### Lattice parameter a and density of crystals with the zinc-blende structure

For 18 crystals with the zinc-blende structure, the lattice parameter a and density shown below come from calculations with RPBE, run in the unnamed plane-wave code. Mean atomic mass comes straight from the formula rather than from the calculations.

| crystal | a (Å) | density (g/cm³) | mean atomic mass (u) |
|---|---|---|---|
| BeTe | 5.72 | 4.9 | 68 |
| GaAs | 5.80 | 4.9 | 72 |
| CdSe | 6.28 | 5.1 | 96 |
| AlN | 4.43 | 3.1 | 20 |
| MgS | 5.75 | 2.0 | 28 |
| HgSe | 6.35 | 7.2 | 140 |
| InP | 6.02 | 4.4 | 73 |
| AlAs | 5.77 | 3.5 | 51 |
| BP | 4.57 | 2.9 | 21 |
| ZnSe | 5.81 | 4.9 | 72 |
| GaN | 4.58 | 5.8 | 42 |
| AlP | 5.54 | 2.3 | 29 |
| BeSe | 5.22 | 4.1 | 44 |
| MnS | 5.02 | 4.6 | 43 |
| SnS | 6.61 | 3.5 | 75 |
| CdS | 6.01 | 4.4 | 72 |
| CuI | 6.19 | 5.3 | 95 |
| HgS | 6.08 | 6.9 | 116 |

As a rule, mean atomic mass and lattice parameter a rise together in this table. BeSe and MgS go against this tendency. BeSe has the higher mean atomic mass (44 u against 28 u), yet its lattice parameter a is smaller than that of MgS: 5.22 Å compared with 5.75 Å.

Likewise, the mean atomic mass of HgS is higher than that of SnS, 116 u compared with 75 u, and still its lattice parameter a is smaller: 6.08 Å for HgS, 6.61 Å for SnS. Along ZnSe 5.81 Å, CdSe 6.28 Å, HgSe 6.35 Å, with a single element moving down its group, the lattice parameter a goes up without a break. Looking at lattice parameter a alone, SnS leads with 6.61 Å, and AlN trails with 4.43 Å.